Each row gives one of 11 crystals that contain aluminium, with the elastic constant C11, elastic constant C44 and Poisson's ratio calculated with PET-OMat-S in UPET.

```
crystal	C11 (GPa)	C44 (GPa)	Poisson's ratio
AlGaRu4O8 (F-43m)	300.2	15.52	0.4197
TiAl2Ag (I-4m2)	140.4	40.19	0.3335
AlAgTe2 (I-42d)	57.2	21.78	0.3299
La2AlGaNi8 (P-6m2)	182.8	54.02	0.3138
AlCdSbS (R3m)	80.8	19.09	0.2985
La2VAlO6 (P4/mmm)	305.8	83.77	0.2811
MgMn6AlGa2As3 (P-6m2)	244.0	51.37	0.2473
AlGa5Sb6 (R3)	83.9	23.79	0.2429
BaZrAl2O6 (P4/mmm)	297.7	131.59	0.2424
La2AlFeO6 (Fm-3m)	298.2	117.14	0.2266
TiAl10W (P312)	187.2	92.37	0.2098
```

A higher elastic constant C44 mostly goes with a lower Poisson's ratio. One exception is TiAl2Ag. It has a higher elastic constant C44 than AlCdSbS, 40.19 GPa against 19.09 GPa, but a higher Poisson's ratio, 0.3335 against 0.2985. At 0.4197, the Poisson's ratio of AlGaRu4O8 is the highest in the table. That of TiAl10W, at 0.2098, is the lowest.